Using GPAW 26.7.0 with r2SCAN, we computed the density of states near the Fermi level and Fermi velocity of 9 crystals that contain tantalum, and the table reports the results. Prior to these calculations, the structures were relaxed with PBEsol. Only the mean atomic mass is not a computed quantity here, as it is determined by the formula.

| crystal | structure | DOS within 0.2 eV of the Fermi level (states/eV per atom) | mean atomic mass (u) | mean Fermi velocity (×10⁵ m/s) |
|---|---|---|---|---|
| TaC | zinc blende | 0.3 | 96.5 | 7.64 |
| TaVC2 | P4/mmm | 0.5 | 64.0 | 5.49 |
| ZrTaGe2 | Pmm2 | 0.4 | 104.4 | 6.39 |
| HfTaC2 | R-3m | 0.3 | 95.9 | 7.98 |
| TaWMo2 | Cmm2 | 0.4 | 139.2 | 7.34 |
| Ta2Mo | P-3m1 | 0.9 | 152.6 | 4.85 |
| TiTaC2 | R-3m | 0.3 | 63.2 | 7.25 |
| Ta2GeSn | P3m1 | 0.4 | 138.3 | 5.31 |
| TaSF2 | P4/mmm | 0.5 | 62.8 | 5.12 |

Of all entries, HfTaC2 shows the highest Fermi velocity and Ta2Mo the lowest, at 7.98 ×10⁵ m/s and 4.85 ×10⁵ m/s respectively. A higher density of states near the Fermi level is mostly accompanied by a lower Fermi velocity in this set, though not in every case.

Compared with Ta2GeSn, TaVC2 has a higher density of states near the Fermi level (0.5 states/eV per atom versus 0.4 states/eV per atom) but a Fermi velocity that is higher (5.49 ×10⁵ m/s versus 5.31 ×10⁵ m/s), contrary to the general tendency. A mean Fermi velocity of 7.09 ×10⁵ m/s is found for the 4 crystals that contain carbon, compared with 5.80 ×10⁵ m/s for the rest.